Calculations with PBEsol in Elk supplied the Fermi velocity and density of states near the Fermi level shown for the 19 crystals that contain tantalum in this table. Atomic positions and cells were taken from a prior relaxation with r2SCAN. The mean atomic mass needs no calculation of this kind, since it is fixed by the formula of each crystal.

```
crystal    structure  mean Fermi velocity (×10⁵ m/s)  DOS within 0.2 eV of the Fermi level (states/eV per atom)  mean atomic mass (u)
TaMoC2        P4/mmm                             6.9                                                        0.5                  75.2
TaCuRu2      Heusler                             3.0                                                        1.3                 111.7
TaInRu2      Heusler                             2.7                                                        0.2                 124.5
TaAl3         I4/mmm                             3.3                                                        0.2                  65.5
TaWSi2          R-3m                             4.6                                                        0.7                 105.2
MgTaPt2       P4/mmm                             6.3                                                        0.4                 148.9
TiTaSi2        P-6m2                             6.3                                                        0.4                  71.2
TaAlRu2       P4/mmm                             4.7                                                        0.2                 102.5
Ta3Mo          Fm-3m                             6.0                                                        1.1                 159.7
TaSi           I-4m2                             6.3                                                        0.5                 104.5
TaZn3     Cu3Au type                             5.9                                                        0.3                  94.3
TiTaRu2       P4/mmm                             3.2                                                        0.8                 107.7
TaMoSi2         R-3m                             3.7                                                        0.9                  83.3
TaIr3     Cu3Au type                             5.9                                                        0.4                 189.4
Ta3Ru          Fm-3m                             5.1                                                        0.6                 161.0
TaW             Cmmm                             6.4                                                        0.8                 182.4
TiTaRu2      Heusler                             3.2                                                        1.0                 107.7
TaGe     zinc blende                             3.8                                                        0.8                 126.8
TaAl2Cu       P4/mmm                             6.5                                                        0.3                  74.6
```

Whatever the Fermi velocity, the density of states near the Fermi level varies without any evident dependence on it in this set.